## Estimated Vickers hardness, bulk modulus and Debye temperature of crystals of four elements

This table contains calculated values of estimated Vickers hardness, bulk modulus and Debye temperature for 7 crystals of four elements. All calculations were done in MACE 0.3.16 using MACE-MPA-0.

```
crystal,structure,estimated Vickers hardness (GPa),bulk modulus (GPa),elastic Debye temperature (K)
In4SbAsP2,P-4m2,3.2,54.56,222.34
In4SbP2N,R3m,2.9,61.48,216.26
Al3Ga2Sb4As,Imm2,4.0,53.94,260.66
Al3GaSb2As2,Amm2,4.3,58.23,287.08
Si6GeSn2C3,Cm,5.5,90.98,383.87
Al2GaSb2As,Imm2,4.1,54.07,271.00
Al3B2Sb4As,Imm2,3.5,65.01,258.45
```

Of all crystals in the table, Si6GeSn2C3 has the highest bulk modulus, at 90.98 GPa. Al3Ga2Sb4As has the lowest, at 53.94 GPa. No clear relation between the Debye temperature and the bulk modulus can be seen in this table. For the 3 crystals that contain gallium, the mean bulk modulus is 55.41 GPa. The rest have a mean of 68.01 GPa.